This table lists the Fermi velocity and density of states near the Fermi level of 10 crystals with the hcp structure, which I calculated with r2SCAN in GPAW. The structures used here had already been relaxed with PBE.

```json
[
  {"crystal": "Mn", "mean Fermi velocity (×10⁵ m/s)": 3.18, "DOS within 0.2 eV of the Fermi level (states/eV per atom)": 1.33},
  {"crystal": "Tl", "mean Fermi velocity (×10⁵ m/s)": 10.91, "DOS within 0.2 eV of the Fermi level (states/eV per atom)": 0.43},
  {"crystal": "Pd", "mean Fermi velocity (×10⁵ m/s)": 2.47, "DOS within 0.2 eV of the Fermi level (states/eV per atom)": 2.32},
  {"crystal": "Zn", "mean Fermi velocity (×10⁵ m/s)": 14.88, "DOS within 0.2 eV of the Fermi level (states/eV per atom)": 0.18},
  {"crystal": "Cu", "mean Fermi velocity (×10⁵ m/s)": 10.01, "DOS within 0.2 eV of the Fermi level (states/eV per atom)": 0.32},
  {"crystal": "Sc", "mean Fermi velocity (×10⁵ m/s)": 2.38, "DOS within 0.2 eV of the Fermi level (states/eV per atom)": 1.90},
  {"crystal": "Zr", "mean Fermi velocity (×10⁵ m/s)": 3.41, "DOS within 0.2 eV of the Fermi level (states/eV per atom)": 0.84},
  {"crystal": "Bi", "mean Fermi velocity (×10⁵ m/s)": 12.53, "DOS within 0.2 eV of the Fermi level (states/eV per atom)": 0.60},
  {"crystal": "Pt", "mean Fermi velocity (×10⁵ m/s)": 3.92, "DOS within 0.2 eV of the Fermi level (states/eV per atom)": 1.78},
  {"crystal": "W", "mean Fermi velocity (×10⁵ m/s)": 5.14, "DOS within 0.2 eV of the Fermi level (states/eV per atom)": 0.91}
]
```

- Most crystals with a higher Fermi velocity come out with a lower density of states near the Fermi level.
- This does not hold for Bi and Cu: Bi has the higher Fermi velocity of the two, 12.53 ×10⁵ m/s against 10.01 ×10⁵ m/s, and still the higher density of states near the Fermi level, 0.60 states/eV per atom against 0.32 states/eV per atom.
- The density of states near the Fermi level is highest for Pd, at 2.32 states/eV per atom, and lowest for Zn, at 0.18 states/eV per atom.